# Films that contain silicon: ionisation energy, surface energy and minimum direct gap

For 8 films that contain silicon, we calculated ionisation energy, surface energy and minimum direct gap with PBE, using VASP. The results are given in the following table.

| crystal | crystal structure | film | ionisation energy (eV) | surface energy (J/m²) | minimum direct gap (eV) |
|---|---|---|---|---|---|
| SiO2(0001) | P3_221 | 11.0 Å | 8.36 | 2.22 | 3.68 |
| SiGeO4(001) | P2_1/c | 7.1 Å | 7.16 | 1.34 | 2.98 |
| ZrSiN2O(010) | Cc | 11.5 Å | 6.08 | 1.45 | 2.59 |
| HfSiO4(100) | I-4m2 | 5.6 Å | 5.92 | 0.69 | 3.52 |
| ZnSiN2(11-20) | P3m1 | 13.8 Å | 4.94 | 0.82 | 0.85 |
| SiPbC2(11-20) | R3m | 3.4 Å | 4.85 | 0.95 | 0.67 |
| Si4Ge2SnC3(11-20) | R3m | 3.5 Å | 4.63 | 0.54 | 0.67 |
| Si2Ge5C3(11-20) | R3m | 6.9 Å | 4.54 | 0.60 | 0.27 |

- Of all entries, Si4Ge2SnC3(11-20) shows the lowest surface energy, 0.54 J/m², and SiO2(0001) the highest, 2.22 J/m².
- When the crystals are compared pairwise, the one with the higher surface energy mostly has the higher ionisation energy too.
- Against this trend, SiPbC2(11-20) has a higher surface energy than HfSiO4(100) (0.95 J/m² versus 0.69 J/m²), and still the ionisation energy of SiPbC2(11-20) is lower: 4.85 eV against 5.92 eV.
- If the table is split into the 4 crystals that contain oxygen and the remainder, the mean surface energy is 1.43 J/m² in the first group and 0.73 J/m² in the second.